Below are 13 phosphorus-doped crystals that contain tellurium. Their density of states near the Fermi level and distance to the site's neighbours were computed at the PBEsol level with the unnamed code.

| crystal | crystal structure | defect | DOS within 0.4 eV of the Fermi level (states/eV per atom) | mean distance to neighbours (Å) |
|---|---|---|---|---|
| Zr5Te4 | I4/m | P-doped, cell of 27 atoms | 0.686 | 2.695 |
| MnCoTeC | Pmn2_1 | P-doped, cell of 32 atoms | 0.665 | 2.303 |
| Sb3Te2 | R-3m | P-doped, cell of 65 atoms | 0.513 | 3.024 |
| PdTe | NiAs type | P-doped, cell of 32 atoms | 0.490 | 2.518 |
| Ag3BiTe4 | C2/m | P-doped, cell of 24 atoms | 0.456 | 2.727 |
| Re3SnTe4S4 | R3m | P-doped, cell of 48 atoms | 0.417 | 2.378 |
| GaTe | rock salt | P-doped, cell of 32 atoms | 0.362 | 2.618 |
| Ir3Te4Se4 | P-1 | P-doped, cell of 33 atoms | 0.359 | 2.414 |
| ZrTe | WC type | P-doped, cell of 36 atoms | 0.338 | 2.738 |
| ThGeTe | I4/mmm | P-doped, cell of 30 atoms | 0.291 | 3.393 |
| PtTeS | Cm | P-doped, cell of 36 atoms | 0.275 | 2.388 |
| Pt2TeSe2S | Cm | P-doped, cell of 36 atoms | 0.272 | 2.420 |
| TiPtTeSe3 | – | P-doped, sheet, cell of 36 atoms | 0.242 | 2.473 |

The highest density of states near the Fermi level in the table belongs to P-doped Zr5Te4, at 0.686 states/eV per atom. The lowest belongs to P-doped TiPtTeSe3, at 0.242 states/eV per atom. Does the distance to the site's neighbours follow the density of states near the Fermi level? For these crystals, no clear pattern emerges.